I ran PBEsol calculations in GPAW for 14 crystals of four elements, and the table gives the mean nearest-neighbour distance and formation energy that came out of them. I did not calculate the mean atomic mass. It comes directly from the chemical formula.

| crystal | structure | mean nearest-neighbour distance (Å) | mean atomic mass (u) | formation energy (eV/atom) |
|---|---|---|---|---|
| Zn2HgSeS2 | P3m1 | 2.39 | 79 | -0.55 |
| InCuAgPt | Pmmm | 2.77 | 120 | -0.18 |
| Mg4HfSnO8 | P2/m | 2.04 | 37 | -2.66 |
| ScInSeS | R3m | 2.73 | 68 | -1.25 |
| TiTaWC3 | I4mm | 2.13 | 75 | -0.54 |
| CsRbGeI6 | F-43m | 3.04 | 117 | -1.00 |
| Y2FeCo3B4 | C222 | 2.16 | 45 | -0.59 |
| Ge3SnSe2S2 | Pm | 2.60 | 70 | -0.29 |
| MgCdHF3 | Cmcm | 1.90 | 32 | -2.08 |
| SnPb3Te3Se | P4/mmm | 3.10 | 150 | -0.37 |
| MgZn3SeS3 | P3m1 | 2.35 | 49 | -0.92 |
| TiAl4CoNi2 | Pmmm | 2.50 | 42 | -0.47 |
| TiPt7Si5Ge3 | Pm | 2.46 | 111 | -0.62 |
| CaZrCuO4 | I4mm | 2.03 | 37 | -2.47 |

Of all the crystals here, SnPb3Te3Se has the largest mean nearest-neighbour distance (3.10 Å), while MgCdHF3 has the smallest (1.90 Å). Crystals with a larger mean nearest-neighbour distance mostly have a higher mean atomic mass as well.

TiAl4CoNi2 and TiTaWC3 go against this: with 2.50 Å against 2.13 Å, TiAl4CoNi2 has the larger mean nearest-neighbour distance, while its mean atomic mass (42 u) is lower than that of TiTaWC3 (75 u). Compare InCuAgPt with ScInSeS. With 2.77 Å and 2.73 Å, the two are almost alike in mean nearest-neighbour distance, yet the mean atomic mass is 120 u for InCuAgPt and 68 u for ScInSeS.